Here are the calculated formation energy, birefringence and effective electron mass of 7 crystals of space group P4/nmm that contain fluorine. Method: PBEsol, run in Quantum ESPRESSO 7.5.

```
crystal	formation energy (eV/atom)	birefringence, extraordinary less ordinary index	electron mass (mₑ)
CaClF	-3.25	-0.0319	0.6
SrBrF	-3.19	-0.0413	0.5
BaIF	-3.02	-0.0487	0.5
LaOF	-3.81	-0.1151	1.0
PbClF	-1.83	-0.1362	0.4
CaIF	-2.92	-0.1604	0.6
BaLiTeF	-2.33	-0.1695	0.5
```

The highest birefringence is found for CaClF (-0.0319), the lowest birefringence for BaLiTeF (-0.1695). In most cases, the crystal with the higher birefringence has the lower formation energy. Not all crystals follow this. SrBrF has a higher birefringence than LaOF, -0.0413 against -0.1151. Its formation energy, -3.19 eV/atom, is still higher than the -3.81 eV/atom of LaOF.